The onset of strong absorption, reflectance at 589 nm and minimum direct gap in this table belong to 12 crystals of two elements and result from calculations with r2SCAN+D3(BJ) in VASP 6.6.1.

```
crystal  structure  onset of absorption above 10 per μm (eV)  reflectance at 589 nm (%)  minimum direct gap (eV)
MoSe2     P6_3/mmc                                      1.70                         44                     1.50
ZrS2     CdI2 type                                      2.02                         38                     1.81
SnS2      P6_3/mmc                                      1.98                         32                     0.59
HfS2      P6_3/mmc                                      1.72                         32                     1.24
ZrS2      P6_3/mmc                                      1.47                         29                     1.11
AuCl3       P2_1/c                                      1.88                         28                     1.49
SnS2        P6_3mc                                      2.75                         26                     1.88
Se2C          Cmce                                      2.57                         24                     2.33
RuO4          C2/c                                      2.80                         23                     2.65
SiS2     CdI2 type                                      4.10                         23                     2.35
SiO2     CdI2 type                                      8.70                          7                     7.48
CO2           Cmce                                      8.41                          5                     7.77
```

The reflectance at 589 nm ranges from 5 % for CO2 up to 44 % for MoSe2. In general, a higher reflectance at 589 nm goes with a lower onset of strong absorption in this table.

Compare ZrS2 (CdI2 type) and ZrS2 (P6_3/mmc): the reflectance at 589 nm is 38 % for ZrS2 (CdI2 type) and 29 % for ZrS2 (P6_3/mmc), while the onset of strong absorption is 2.02 eV and 1.47 eV. So ZrS2 (CdI2 type) has the higher reflectance at 589 nm but a higher onset of strong absorption. The mean reflectance at 589 nm is 12 % for the 3 crystals that contain oxygen and 31 % for the rest.